The table below lists the density of states near the Fermi level, outward shift of the neighbours and maximum shift of a host atom of 8 point defects in crystals that contain indium, all calculated with r2SCAN in the unnamed plane-wave code.

```
crystal     crystal structure                                                             defect  DOS within 0.4 eV of the Fermi level (states/eV per atom)  mean outward shift of neighbours (Å)  max. shift of a host atom (Å)
AlIn5Sb4N2                 Pm                          N vacancy (site 1 of 2), cell of 23 atoms                                                       0.22                                 -0.09                           0.35
In6Sb2As3P               P3m1                         As vacancy (site 1 of 3), cell of 35 atoms                                                       0.39                                  0.20                           0.22
In2Ir            antifluorite                                Ir-on-In antisite, cell of 24 atoms                                                       0.57                                 -0.14                           0.14
Mg2AlIn                  P2/m                                       Al vacancy, cell of 31 atoms                                                       0.37                                  0.02                           0.13
La2MgIn9                P-3m1  Mg-on-In antisite (next to 8 In, 3 La and 1 Mg), cell of 36 atoms                                                       0.47                                 -0.02                           0.10
Ti2InN               P6_3/mmc                                        N vacancy, cell of 31 atoms                                                       0.58                                  0.04                           0.05
InNi3Sn2               P6/mmm                                       In vacancy, cell of 35 atoms                                                       0.46                                  0.04                           0.04
Sc3InO                  Pm-3m                                        O vacancy, cell of 34 atoms                                                       0.76                                  0.01                           0.03
```

If we compare the density of states near the Fermi level with the maximum shift of a host atom, the one generally rises as the other falls, though not in every case. The tendency does not always hold. For the Ir-on-In antisite in In2Ir the density of states near the Fermi level is 0.57 states/eV per atom, for the In vacancy in InNi3Sn2 it is 0.46 states/eV per atom. The maximum shift of a host atom of the Ir-on-In antisite in In2Ir is 0.14 Å, which is larger than the 0.04 Å of the In vacancy in InNi3Sn2.